## Crystals of space group Fm-3m compared by density, lattice parameter a, formation energy and minimum direct gap

VASP calculations at the LAK level gave the density, lattice parameter a, formation energy and minimum direct gap of 10 crystals of space group Fm-3m shown in the table.

```
crystal	density (g/cm³)	a (Å)	formation energy (eV/atom)	minimum direct gap (eV)
Sr2ZrTiO6	5.10	8.11	-3.56	3.009
Ca2ZrHfO6	5.31	8.23	-3.52	4.207
Ca2ZrTiO6	4.06	8.02	-3.43	3.099
Sr2TiSnO6	5.62	8.03	-3.03	3.583
Ba2TiSnO6	6.48	8.20	-3.01	3.402
Ca2TiSnO6	4.58	7.92	-2.92	3.705
Na2TaNbO6	5.53	7.93	-2.90	2.515
Cs2TaNbO6	7.35	8.31	-2.63	2.032
Ca2TiPbO6	5.35	8.12	-2.53	2.487
ZrTiGe2O6	4.85	8.05	-2.22	2.032
```

The minimum direct gap decreases steadily along Ca2TiSnO6 3.705 eV, Sr2TiSnO6 3.583 eV, Ba2TiSnO6 3.402 eV, in which a single element is replaced by the heavier members of its group. There is a tendency for the minimum direct gap to be smaller in crystals whose formation energy is higher. One exception is Ca2TiSnO6. Its formation energy is higher than that of Sr2ZrTiO6 (-2.92 eV/atom against -3.56 eV/atom), but its minimum direct gap, 3.705 eV, is larger than that of Sr2ZrTiO6, 3.009 eV.